Table of density and mean nearest-neighbour distance for 11 crystals that contain tin. The calculations were done in GPAW 26.7.0 with PBEsol. Mean atomic mass is worked out from the formula, not computed in the runs.

```
crystal              density (g/cm³)  mean nearest-neighbour distance (Å)  mean atomic mass (u)
HgSnPbSe3 (P3m1)                 8.2                                2.926                   127
Ba3TiSn2O9 (P4/mmm)              6.9                                2.185                    56
Fe2GeSn (P-6m2)                  8.0                                2.515                    76
CdCu2SnTe4 (I-42m)               6.1                                2.614                   109
Ba2TiSnO6 (Fm-3m)                6.7                                2.164                    54
Ru4GeSn (P-6m2)                 11.2                                2.538                    99
BaSrTiSnO6 (P4mm)                6.2                                2.140                    49
Sn2PbTe2Se (P3m1)                7.2                                3.071                   130
CaSn2PbO6 (Fm-3m)                7.3                                2.188                    58
SnTe2 (Pa-3)                     6.0                                2.902                   125
SrScSi2Sn2 (Amm2)                5.2                                2.877                    71
```

There is a general tendency for a larger mean nearest-neighbour distance to come with a higher mean atomic mass. Not every pair follows it. For SrScSi2Sn2 the mean nearest-neighbour distance is 2.877 Å and for Ru4GeSn it is 2.538 Å, but the mean atomic mass of SrScSi2Sn2 (71 u) is lower than that of Ru4GeSn (99 u).